### A comparison of band gaps in crystals of space group R-3 that contain oxygen

Using FLEUR with PBE, the band gaps were calculated for 15 crystals of space group R-3 that contain oxygen, and the results are collected in the table below. The crystal structures used here had been relaxed beforehand with a different method, PBEsol. The mean atomic mass does not come from the calculations, since it is fixed by the chemical formula.

```json
[
  {"crystal": "ScInBi2O6", "mean atomic mass (u)": 67.4, "band gap (eV)": 2.73},
  {"crystal": "MgTiBi2O6", "mean atomic mass (u)": 58.6, "band gap (eV)": 2.53},
  {"crystal": "In6WO12", "mean atomic mass (u)": 56.0, "band gap (eV)": 2.12},
  {"crystal": "SrSnO3", "mean atomic mass (u)": 50.9, "band gap (eV)": 2.95},
  {"crystal": "La2TiZnO6", "mean atomic mass (u)": 48.7, "band gap (eV)": 3.08},
  {"crystal": "La2CrNiO6", "mean atomic mass (u)": 48.5, "band gap (eV)": 0.00},
  {"crystal": "La4Ti3O12", "mean atomic mass (u)": 46.9, "band gap (eV)": 3.00},
  {"crystal": "La2ScAlO6", "mean atomic mass (u)": 44.6, "band gap (eV)": 4.37},
  {"crystal": "Cd2SiGeO6", "mean atomic mass (u)": 42.2, "band gap (eV)": 1.91},
  {"crystal": "LaMg2SbO6", "mean atomic mass (u)": 40.5, "band gap (eV)": 3.54},
  {"crystal": "MgSnO3", "mean atomic mass (u)": 38.2, "band gap (eV)": 2.83},
  {"crystal": "TiGeO3", "mean atomic mass (u)": 33.7, "band gap (eV)": 1.14},
  {"crystal": "Ti3SnO8", "mean atomic mass (u)": 32.5, "band gap (eV)": 1.72},
  {"crystal": "Sc2O3", "mean atomic mass (u)": 27.6, "band gap (eV)": 4.18},
  {"crystal": "Al3GaO6", "mean atomic mass (u)": 24.7, "band gap (eV)": 4.78}
]
```

Al3GaO6 has the largest band gap in the table (4.78 eV), while the smallest band gap belongs to La2CrNiO6 (0.00 eV). Comparing the mean atomic mass with the band gap does not show a clear pattern in this table.

The band gaps from PBE are usually below the measured band gaps.